# Table of effective hole mass and volume per atom for crystals that contain lanthanum

The table below lists the effective hole mass and volume per atom of 7 crystals that contain lanthanum, calculated with rSCAN in VASP 6.6.1.

```
crystal    structure  hole mass (mₑ)  volume per atom (Å³)
Ba2LaSbO6        R-3             7.4                 16.06
LaScO3          P3m1             2.0                 13.83
LaYO3           P3m1             1.2                 14.93
LaBiTe2F2       P3m1             1.0                 27.47
LaTeF         P6_3mc             0.9                 28.07
KLaS2           R-3m             0.8                 29.04
KLaTe2          R-3m             0.5                 39.31
```

- Among these crystals, Ba2LaSbO6 has the largest effective hole mass, at 7.4 mₑ, and KLaTe2 the smallest, at 0.5 mₑ.
- Crystals with a larger effective hole mass mostly have a smaller volume per atom.
- Ba2LaSbO6 goes against this trend. Its effective hole mass is larger than that of LaScO3, 7.4 mₑ against 2.0 mₑ. Yet its volume per atom is larger, 16.06 Å³ against 13.83 Å³.
- Averaged over the 3 crystals that contain oxygen, the effective hole mass is 3.5 mₑ, compared with 0.8 mₑ for the rest.